### Electron affinity, ionisation energy and band gap of single layers

For 10 single layers I have computed the electron affinity, ionisation energy and band gap with rSCAN, using VASP. The results are collected in the table below. I did not relax the structures with the method used for the properties but beforehand, with PBE.

| crystal | electron affinity (eV) | ionisation energy (eV) | band gap (eV) |
|---|---|---|---|
| InI | 2.71 | 5.13 | 2.4 |
| PtTe2 | 4.15 | 5.05 | 0.9 |
| Sb2S3 | 4.30 | 5.73 | 1.4 |
| GaSbTe2Se | 4.39 | 5.26 | 0.9 |
| Bi2S3 | 4.47 | 6.14 | 1.7 |
| Bi6Te6Se2S | 4.61 | 5.75 | 1.1 |
| Bi2Te2Se | 4.63 | 5.75 | 1.1 |
| CrSiS3 | 4.80 | 6.41 | 1.6 |
| CrPS4 | 4.89 | 6.22 | 1.3 |
| CrPSe4 | 5.08 | 5.69 | 0.6 |

No crystal in the table exceeds CrSiS3 in ionisation energy (6.41 eV), and none falls below PtTe2 (5.05 eV). There is a tendency, though not a strict one, for the electron affinity to increase with the ionisation energy. I note an exception in Bi2S3 and CrPSe4. Although Bi2S3 has a higher ionisation energy (6.14 eV) than CrPSe4 (5.69 eV), its electron affinity of 4.47 eV is smaller than the 5.08 eV found for CrPSe4. Among the crystals that contain sulfur, of which there are 5, the ionisation energy averages 6.05 eV, while among the rest it averages 5.38 eV.